**Results for films that contain oxygen: minimum direct gap, ionisation energy and electron affinity**

The values of minimum direct gap, ionisation energy and electron affinity shown here for 16 films that contain oxygen were obtained from calculations with WC, run in Quantum ESPRESSO. Before these calculations, all structures were relaxed with r2SCAN.

| crystal | crystal structure | film | minimum direct gap (eV) | ionisation energy (eV) | electron affinity (eV) |
|---|---|---|---|---|---|
| BaO2(110) | I4/mmm | 16.0 Å | 2.150 | 3.2 | 1.0 |
| K2HBrO(100) | P2_1/m | 19.0 Å | 3.444 | 4.5 | 1.1 |
| Li2SiO3(110) | Cmc2_1 | 14.0 Å | 4.466 | 5.7 | 1.3 |
| MgO(001) | rock salt | 8.4 Å | 3.674 | 5.2 | 1.6 |
| NaSbO2(110) | C2/c | 9.2 Å | 1.845 | 4.0 | 2.2 |
| SrZrO3(001) | Pnma | 8.6 Å | 3.517 | 5.8 | 2.3 |
| RbBrO3(11-20) | R3m | 12.3 Å | 4.151 | 6.6 | 2.5 |
| Bi2SeO2(101) | I4/mmm | 11.1 Å | 1.479 | 4.6 | 3.3 |
| Ta2O5(110) | C2/c | 9.1 Å | 3.100 | 6.6 | 3.5 |
| CaMoO4(001) | I4_1/a | 8.5 Å | 3.373 | 7.4 | 4.0 |
| BiPO4(100) | Cmcm | 10.5 Å | 3.240 | 7.3 | 4.1 |
| ZnWO4(010) | P2/c | 11.4 Å | 3.152 | 7.2 | 4.2 |
| HfSiO4(100) | P-42_1m | 6.7 Å | 3.563 | 7.8 | 4.2 |
| HfGeO4(10-10) | P6_3mc | 5.2 Å | 1.197 | 5.7 | 4.5 |
| HfMoN2O2(001) | C2/m | 13.0 Å | 1.312 | 7.0 | 5.8 |
| KAlMo2O8(10-10) | P-3m1 | 9.7 Å | 0.669 | 6.4 | 5.9 |

In ionisation energy, the table spans from BaO2(110), at 3.2 eV, up to HfSiO4(100), at 7.8 eV. In most pairs of crystals, the one with the higher ionisation energy also has the larger electron affinity. The tendency does not hold for CaMoO4(001) and KAlMo2O8(10-10). Although the ionisation energy of CaMoO4(001) is higher (7.4 eV compared with 6.4 eV), its electron affinity of 4.0 eV is smaller than the 5.9 eV of KAlMo2O8(10-10). The comparison of RbBrO3(11-20) with HfGeO4(10-10) also runs against the tendency. The ionisation energy of RbBrO3(11-20) is higher (6.6 eV versus 5.7 eV), but its electron affinity is smaller (2.5 eV versus 4.5 eV). Of the crystals in the table, 3 contain molybdenum. Their mean ionisation energy is 6.9 eV, against 5.7 eV for the others. With ionisation energies of 5.8 eV and 5.7 eV, SrZrO3(001) and HfGeO4(10-10) are almost alike in this respect, but the electron affinity is 2.3 eV for SrZrO3(001) and 4.5 eV for HfGeO4(10-10).